## The maximum zone-centre phonon frequencies without LO shift of crystals of space group I4mm

Below you will find 11 crystals of space group I4mm. Their maximum zone-centre phonon frequencies without LO shift were calculated with r2SCAN, and VASP 6.6.1 was the program used. Unlike the other columns, the mean atomic mass comes from the formula alone, not from the calculations.

| crystal | max. phonon at Γ, no LO shift (cm⁻¹) | mean atomic mass (u) |
|---|---|---|
| LaAlPbO4 | 637.8 | 62.44 |
| BaPtSi3 | 349.5 | 83.33 |
| BaLaAlO4 | 590.7 | 52.46 |
| Ti3TaGe2 | 372.9 | 78.30 |
| SrLaAlO4 | 666.4 | 45.36 |
| ZrTi3Ge2 | 325.4 | 63.35 |
| LaIrSi3 | 380.9 | 83.08 |
| In4BiSb3 | 156.7 | 129.19 |
| Ca4BiAs | 232.8 | 74.04 |
| YScInN3 | 590.8 | 48.45 |
| CaLaAlO4 | 728.7 | 38.57 |

Among these crystals, CaLaAlO4 has the highest maximum zone-centre phonon frequency without LO shift (728.7 cm⁻¹). The lowest value, 156.7 cm⁻¹, is found for In4BiSb3. One trend stands out: when the maximum zone-centre phonon frequency without LO shift is higher, the mean atomic mass is in most cases lower.

Exceptions do occur, such as LaIrSi3 compared with ZrTi3Ge2. With 380.9 cm⁻¹ against 325.4 cm⁻¹, LaIrSi3 has the higher maximum zone-centre phonon frequency without LO shift, but its mean atomic mass (83.08 u) is higher than that of ZrTi3Ge2 (63.35 u). Likewise, comparing BaPtSi3 and Ca4BiAs shows that the tendency does not always hold. The maximum zone-centre phonon frequency without LO shift is higher for BaPtSi3 (349.5 cm⁻¹) than for Ca4BiAs (232.8 cm⁻¹), but the mean atomic mass is higher for BaPtSi3 (83.33 u) than for Ca4BiAs (74.04 u).